## Table of band gaps: crystals that contain zirconium

Here we compare 8 crystals that contain zirconium by their band gaps. The values are not measured but calculated, with LDA in Quantum ESPRESSO 7.5. All structures had first been relaxed with HSE06, and the calculations were then done on them. The mean atomic mass follows from the formula of each crystal and is not among the calculated results.

| crystal | mean atomic mass (u) | band gap (eV) |
|---|---|---|
| ZrSnS4 (P-4m2) | 56 | 0.80 |
| Zr2HfSiC4 (P3m1) | 55 | 0.63 |
| ScZrTaO6 (P4_2nm) | 46 | 3.26 |
| ZrAl2PbO6 (R32) | 45 | 2.20 |
| Zr3SnO8 (I-42m) | 43 | 3.83 |
| ZrO2 (P4_2/nmc) | 41 | 3.98 |
| ZrGeO4 (I4_1/a) | 38 | 3.94 |
| BaZrAl2O6 (R32) | 38 | 3.10 |

Looking down the column for band gap, we find the largest value for ZrO2 (3.98 eV) and the smallest for Zr2HfSiC4 (0.63 eV). On the whole, the mean atomic mass is lower where the band gap is larger, though the tendency is not without exceptions. Compare Zr3SnO8 with BaZrAl2O6. The band gap of Zr3SnO8 is 3.83 eV, that of BaZrAl2O6 3.10 eV, and yet the mean atomic mass of Zr3SnO8 (43 u) is higher than that of BaZrAl2O6 (38 u).

Not every crystal considered here is necessarily one that can be made. Calculations of this type do not decide the question, and some of the crystals exist only on paper.